**Calculated mean nearest-neighbour distances of crystals that contain lithium**

I calculated the mean nearest-neighbour distances of 7 crystals that contain lithium with LDA, using VASP, and collected the results in the table below. The mean atomic mass follows from the chemical formula alone, so it is not a computed result.

```
crystal,structure,mean atomic mass (u),mean nearest-neighbour distance (Å)
LiF,rock salt,13.0,1.95
Li2ZrN2,P-3m1,26.6,2.09
LiLaBi2O7,I-4m2,61.4,2.12
Li3PS4,I-42m,22.5,2.17
LiTiS2,P-3m1,29.7,2.44
Li2AgPd,Heusler,57.0,2.56
Li2Zn2InSb,R3m,63.5,2.68
```

- The mean nearest-neighbour distance ranges from 1.95 Å for LiF up to 2.68 Å for Li2Zn2InSb.
- As a rule, the mean nearest-neighbour distance is larger where the mean atomic mass is higher, though not in every case.
- LiLaBi2O7 has a higher mean atomic mass than LiTiS2 (61.4 u against 29.7 u), yet its mean nearest-neighbour distance is smaller (2.12 Å against 2.44 Å).